With MS0 in VASP, the volume per atom and density were calculated for 12 crystals that contain tellurium. The results are listed in the table. The mean atomic mass is not a result of the calculations. It follows from the formula.

\begin{tabular}{lrrr}
\hline
crystal & volume per atom (Å³) & mean atomic mass (u) & density (g/cm³) \\
\hline
Mg2Zn2TeS3 (P3m1) & 23.53 & 50.4 & 3.56 \\
Ga2TeS2 (I4\_1md) & 26.38 & 66.2 & 4.17 \\
Al4GeSb2Te (I-42m) & 28.33 & 69.0 & 4.04 \\
Zn2Cd2TeS3 (P3m1) & 24.65 & 72.4 & 4.88 \\
Al2Ga2GeSb2Te (C2) & 28.01 & 79.6 & 4.72 \\
Zn2Hg2TeS3 (P3m1) & 24.74 & 94.5 & 6.34 \\
GaAgTe2 (I-42d) & 30.03 & 108.2 & 5.98 \\
CdTe (P3\_121) & 31.08 & 120.0 & 6.41 \\
SnTe (R3m) & 31.52 & 123.2 & 6.49 \\
InAgHg2Te4 (I-42m) & 33.77 & 141.8 & 6.97 \\
AgBiTe2 (P4/mmm) & 28.89 & 143.0 & 8.22 \\
AgBiTe2 (R-3m) & 28.33 & 143.0 & 8.38 \\
\hline
\end{tabular}

A tendency is seen between volume per atom and mean atomic mass. Where the volume per atom is larger, the mean atomic mass is mostly higher too. CdTe is an exception. Its volume per atom is larger than that of AgBiTe2 (R-3m) (31.08 Å³ against 28.33 Å³). Yet its mean atomic mass, 120.0 u, is lower than that of AgBiTe2 (R-3m), 143.0 u. A further exception is given by Al4GeSb2Te and Zn2Hg2TeS3. The volume per atom of Al4GeSb2Te is larger, 28.33 Å³ compared with 24.74 Å³. Its mean atomic mass, however, is lower: 69.0 u for Al4GeSb2Te, 94.5 u for Zn2Hg2TeS3. Compare Al2Ga2GeSb2Te and AgBiTe2 (R-3m). Their volume per atom is close (28.01 Å³, 28.33 Å³). Their mean atomic mass clearly differs (79.6 u, 143.0 u).